# Mean nearest-neighbour distance and lattice parameter c in crystals of space group Pbcn that contain oxygen

With PET-MAD-S 1.6 in UPET 0.3.1, we calculate the mean nearest-neighbour distance and lattice parameter c of 8 crystals of space group Pbcn that contain oxygen and list them below.

```
crystal	mean nearest-neighbour distance (Å)	c (Å)
SiO2	1.762	4.48
TaAlO4	1.887	4.76
GeO2	1.868	4.77
TiO2	1.867	4.89
HfO2	2.037	5.22
ZrO2	2.045	5.24
SnO2	2.037	5.24
Y2O3	2.234	5.88
```

The mean nearest-neighbour distance is largest for Y2O3 and smallest for SiO2: 2.234 Å against 1.762 Å. On the whole, the crystals with the larger lattice parameter c also have the larger mean nearest-neighbour distance. The tendency fails for TiO2 against TaAlO4: the lattice parameter c of TiO2 is larger (4.89 Å versus 4.76 Å), and still its mean nearest-neighbour distance is smaller (1.867 Å versus 1.887 Å). Down the group, the mean nearest-neighbour distance does not move monotonically: TiO2 1.867 Å, ZrO2 2.045 Å, HfO2 2.037 Å.